Point defects in crystals that contain iron: calculated distance to the site's neighbours and change in volume per atom

For 15 point defects in crystals that contain iron, the distance to the site's neighbours and change in volume per atom given below were computed with UPET 0.3.1 at the PET-OMat-S level.

```
crystal      crystal structure                                                               defect  mean distance to neighbours (Å)  change in volume (%)
Fe                         bcc                                                             12.5% Pd                            2.518                 7.931
BiFeO3                     R3c                                           Re-doped, cell of 40 atoms                            1.927                 3.578
NbFeP             half-Heusler                                                             12.5% Te                            2.486                 2.739
Fe5Co2NiPt2             P4/mmm                                                               10% Ag                            2.720                 2.192
AlFe3               Cu3Au type                                                             8.33% Pd                            2.637                 2.090
FeCoNiPt                  Pmmm                                                             12.5% Pd                            2.653                 1.294
FeCo6Ni5                  P3m1                                                                5% Pd                            2.531                 1.025
FeNi3               Cu3Au type                                           Zn-doped, cell of 32 atoms                            2.530                 0.745
Fe2CoPt                   Pmm2                                           Ag-doped, cell of 24 atoms                            2.770                 0.592
Ti2MnFe                 P4/mmm  Ru-doped, +1.5% biaxial strain in the (001) plane, cell of 32 atoms                            2.627                 0.464
FeP                       Pnma  Se-doped, +4.5% biaxial strain in the (001) plane, cell of 32 atoms                            2.396                 0.333
FeNi                    P4/mmm                                                             12.5% Cr                            2.509                -0.051
Ba2NbFeO6                Fm-3m                                           Ta-doped, cell of 40 atoms                            2.017                -0.145
MnFeNi6                 P4/mmm                      16.7% Li, −2% biaxial strain in the (001) plane                            2.492                -0.279
Fe2Ni2CuAu                  Pm                                                             16.7% Zn                            2.611                -1.202
```

The present results reveal no clear association between change in volume per atom and distance to the site's neighbours.